Computed effective electron mass and minimum direct gap for crystals that contain sulfur

Using VASP, the effective electron mass and minimum direct gap were calculated at the PBE+D3 level for 11 crystals that contain sulfur, and the values are summarised in the following table. The geometries were taken from earlier relaxations performed with PBE+D3(BJ). The mean atomic mass is not a calculated quantity but follows directly from the chemical formula.

```json
[
  {"crystal": "In8TeSe6S", "structure": "R3m", "electron mass (mₑ)": 0.074, "minimum direct gap (eV)": 0.325, "mean atomic mass (u)": 97},
  {"crystal": "In3Se2S", "structure": "Cm", "electron mass (mₑ)": 0.091, "minimum direct gap (eV)": 0.468, "mean atomic mass (u)": 89},
  {"crystal": "Ga6Se5S", "structure": "Cm", "electron mass (mₑ)": 0.120, "minimum direct gap (eV)": 0.867, "mean atomic mass (u)": 70},
  {"crystal": "GaInSeS", "structure": "P3m1", "electron mass (mₑ)": 0.127, "minimum direct gap (eV)": 0.686, "mean atomic mass (u)": 74},
  {"crystal": "GaInS2", "structure": "P6_3mc", "electron mass (mₑ)": 0.163, "minimum direct gap (eV)": 0.997, "mean atomic mass (u)": 62},
  {"crystal": "Ga4SeS3", "structure": "P3m1", "electron mass (mₑ)": 0.175, "minimum direct gap (eV)": 1.327, "mean atomic mass (u)": 57},
  {"crystal": "InSb3S6", "structure": "R3m", "electron mass (mₑ)": 0.228, "minimum direct gap (eV)": 0.431, "mean atomic mass (u)": 67},
  {"crystal": "Sb4Te3S3", "structure": "Cm", "electron mass (mₑ)": 0.256, "minimum direct gap (eV)": 0.571, "mean atomic mass (u)": 97},
  {"crystal": "Sn4Se3S5", "structure": "Cm", "electron mass (mₑ)": 0.436, "minimum direct gap (eV)": 1.075, "mean atomic mass (u)": 73},
  {"crystal": "Al4Te2SeS", "structure": "P3m1", "electron mass (mₑ)": 0.455, "minimum direct gap (eV)": 1.237, "mean atomic mass (u)": 59},
  {"crystal": "Al2SeS", "structure": "P6_3mc", "electron mass (mₑ)": 0.490, "minimum direct gap (eV)": 2.348, "mean atomic mass (u)": 41}
]
```

A higher mean atomic mass is, on the whole, accompanied by a smaller minimum direct gap. GaInSeS and InSb3S6 depart from this pattern: with 74 u against 67 u, GaInSeS has the higher mean atomic mass, yet its minimum direct gap of 0.686 eV is larger than the 0.431 eV found for InSb3S6.

The largest minimum direct gap in the table is that of Al2SeS (2.348 eV), and the smallest is that of In8TeSe6S (0.325 eV). Of the crystals in the table, 5 contain indium. Their mean minimum direct gap is 0.581 eV, whereas the remaining crystals average 1.238 eV.